### Calculated Poisson's ratio, elastic constant C11 and estimated Vickers hardness for crystals of space group P-4m2

This table collects 14 crystals of space group P-4m2. Their Poisson's ratio, elastic constant C11 and estimated Vickers hardness were calculated with UPET at the PET-MAD-S 1.6 level. The mean atomic mass is not a calculated result. It follows directly from the formula.

<table>
<tr><th>crystal</th><th>mean atomic mass (u)</th><th>Poisson's ratio</th><th>C11 (GPa)</th><th>estimated Vickers hardness (GPa)</th></tr>
<tr><td>SiGeSn6</td><td>101.6</td><td>0.2934</td><td>78.6</td><td>3</td></tr>
<tr><td>InAlSb2</td><td>96.3</td><td>0.2906</td><td>81.5</td><td>3</td></tr>
<tr><td>AlGaIn2Sb2As2</td><td>90.0</td><td>0.2784</td><td>95.0</td><td>4</td></tr>
<tr><td>GaAlSb2</td><td>85.1</td><td>0.2717</td><td>91.4</td><td>4</td></tr>
<tr><td>Al4Sb3As</td><td>68.5</td><td>0.2602</td><td>100.4</td><td>5</td></tr>
<tr><td>GaInP2</td><td>61.6</td><td>0.2670</td><td>131.3</td><td>6</td></tr>
<tr><td>SiGe3</td><td>61.5</td><td>0.2526</td><td>133.6</td><td>6</td></tr>
<tr><td>GaInN2</td><td>53.1</td><td>0.2926</td><td>290.9</td><td>12</td></tr>
<tr><td>Si3Sn</td><td>50.7</td><td>0.2588</td><td>133.1</td><td>6</td></tr>
<tr><td>Ga2PN</td><td>46.1</td><td>0.2571</td><td>236.6</td><td>11</td></tr>
<tr><td>GaAlP2</td><td>39.7</td><td>0.2477</td><td>153.2</td><td>7</td></tr>
<tr><td>GaAlN2</td><td>31.2</td><td>0.2457</td><td>400.1</td><td>18</td></tr>
<tr><td>Al2PN</td><td>24.7</td><td>0.2837</td><td>240.2</td><td>10</td></tr>
<tr><td>SiGeC6</td><td>21.6</td><td>0.1584</td><td>601.9</td><td>38</td></tr>
</table>

If you sort by elastic constant C11, SiGeC6 comes out on top with 601.9 GPa, while SiGeSn6 sits at the bottom with 78.6 GPa. There is a general trend in the table for the estimated Vickers hardness to be higher where the elastic constant C11 is higher.

An example that goes the other way: the elastic constant C11 of Al2PN (240.2 GPa) is higher than that of Ga2PN (236.6 GPa), and still Al2PN has a lower estimated Vickers hardness, 10 GPa compared with 11 GPa. If you split the table, the 4 crystals that contain antimony come to a mean elastic constant C11 of 92.1 GPa, compared with 239.9 GPa for the rest.